**Computed band gap and density: crystals that contain calcium**

The band gap and density of 8 crystals that contain calcium in this table come from PBEsol calculations in VASP. Unlike the other columns, mean atomic mass needs no calculation beyond the formula.

| crystal | structure | mean atomic mass (u) | band gap (eV) | density (g/cm³) |
|---|---|---|---|---|
| Ca2ScNbO6 | P4/mmm | 31 | 1.37 | 4.1 |
| Ca2Cl3F | Pmn2_1 | 34 | 4.67 | 2.7 |
| CaTi2SnO6 | Fm-3m | 35 | 1.37 | 5.0 |
| CaCu2Si2 | Fmmm | 45 | 0.00 | 4.7 |
| SrCaHfTaO6 | I-4 | 58 | 0.00 | 7.5 |
| CaZnCu4 | Cmmm | 60 | 0.00 | 6.6 |
| CaCrSe4 | I4_1/amd | 68 | 0.00 | 4.2 |
| CaAuGe | P-62m | 103 | 0.00 | 8.4 |

Crystals with a higher density mostly have a higher mean atomic mass as well. The trend fails for CaTi2SnO6 against CaCrSe4. Density: 5.0 g/cm³ and 4.2 g/cm³. Mean atomic mass: 35 u and 68 u. So CaTi2SnO6 has the higher density, yet its mean atomic mass is lower. The less dense crystal is CaCrSe4, despite its heavier atoms. Its volume per atom of 27.2 Å³, against 11.6 Å³ for CaTi2SnO6, outweighs the extra mass. CaAuGe has the highest density in the table, 8.4 g/cm³, and Ca2Cl3F the lowest, 2.7 g/cm³.

As usual for PBEsol, the calculated band gaps are likely smaller than measured values.